Below are calculated values of shear modulus, bulk modulus and density for 9 crystals of space group I-43d. All calculations used PET-OMat-S in UPET 0.3.1.

```
crystal,shear modulus (GPa),bulk modulus (GPa),density (g/cm³)
Sr4Pb3,5.8,25,6.00
Sr4As3,17.0,34,4.43
Sr4P3,19.1,38,3.67
Hf3P4,61.1,131,9.11
Sn3N4,43.5,91,6.40
Hf3As4,50.4,120,10.27
Si3N4,162.3,251,3.41
Sr4Sn3,12.7,31,4.54
Si3Sb4,15.0,38,4.91
```

The data give no clear link between the density and the bulk modulus.